Calculations with revPBE in SIESTA 5.4.2 gave the Fermi velocity and density of states near the Fermi level of 15 crystals of three elements, which the table reports. Before these calculations, all structures had been relaxed with PBEsol. The mean atomic mass is taken from the formula, not calculated.

```
crystal  structure  mean atomic mass (u)  mean Fermi velocity (×10⁵ m/s)  DOS within 0.2 eV of the Fermi level (states/eV per atom)
TaWMo         Fmm2                 153.6                           7.721                                                       0.47
Ni2CuSn    Heusler                  74.9                           6.203                                                       0.54
InAuP2         R3m                  93.4                           6.180                                                       0.55
Mn2ZnAl     P4/mmm                  50.6                           3.748                                                       0.67
NbWC2         Pmm2                  75.2                           3.644                                                       0.61
Fe2CoPd     P4/mmm                  69.3                           3.623                                                       0.65
TiCu2W      P4/mmm                  89.7                           3.351                                                       1.03
CoCuAg2       P2/m                  84.6                           3.101                                                       0.87
CoNiPd        P3m1                  74.7                           3.075                                                       1.17
TiCo2W      P4/mmm                  87.4                           3.022                                                       0.97
CoCuPt2       P2/m                 128.2                           2.928                                                       1.17
CoAgAu2       C2/m                 140.2                           2.916                                                       0.93
VSnH         P-6m2                  56.9                           2.628                                                       0.78
Ni2PdPt       Pmmm                 104.7                           2.605                                                       1.44
MnWSi2        Amm2                  73.7                           2.576                                                       0.66
```

The density of states near the Fermi level and the Fermi velocity tend to move in opposite directions: where the density of states near the Fermi level is higher, the Fermi velocity is mostly lower. Compared with MnWSi2, TiCu2W has a higher density of states near the Fermi level (1.03 states/eV per atom against 0.66 states/eV per atom) but a Fermi velocity that is higher (3.351 ×10⁵ m/s against 2.576 ×10⁵ m/s). This pair runs against the tendency. The Fermi velocity is highest for TaWMo, at 7.721 ×10⁵ m/s, and lowest for MnWSi2, at 2.576 ×10⁵ m/s.